We report the mean nearest-neighbour distance, lattice parameter b and density of 10 crystals of space group Pm that contain silicon. Each value was calculated with PBE, as implemented in CP2K.

```
crystal	mean nearest-neighbour distance (Å)	b (Å)	density (g/cm³)
TiNiPt2Si4	2.430	3.5218	8.528
SiGeSn2O8	1.918	3.0501	5.991
Ni3PdPt2SiGe2	2.392	3.5571	11.241
Si4GeSnN8	1.781	3.0486	4.113
SiGe2Sn	2.492	4.1736	4.705
TiNiMo2Si4	2.430	4.3283	6.170
Ni3Pd2PtSiGe2	2.394	3.5560	10.086
ZrNb3Si4	2.542	3.7665	6.201
NiPdPt4Si3	2.414	3.5553	13.350
HfWSi2O8	1.875	2.8325	7.625
```

Values of the lattice parameter b lie between 2.8325 Å, for HfWSi2O8, and 4.3283 Å, for TiNiMo2Si4. A larger mean nearest-neighbour distance is, in most cases, accompanied by a larger lattice parameter b.

The trend does not hold for TiNiPt2Si4 and Ni3PdPt2SiGe2. Although the mean nearest-neighbour distance of TiNiPt2Si4 is larger (2.430 Å compared with 2.392 Å), its lattice parameter b is smaller, at 3.5218 Å against 3.5571 Å. ZrNb3Si4 and TiNiMo2Si4 likewise do not follow the tendency. The mean nearest-neighbour distance is larger for ZrNb3Si4 (2.542 Å) than for TiNiMo2Si4 (2.430 Å), whereas the lattice parameter b is smaller for ZrNb3Si4 (3.7665 Å) than for TiNiMo2Si4 (4.3283 Å).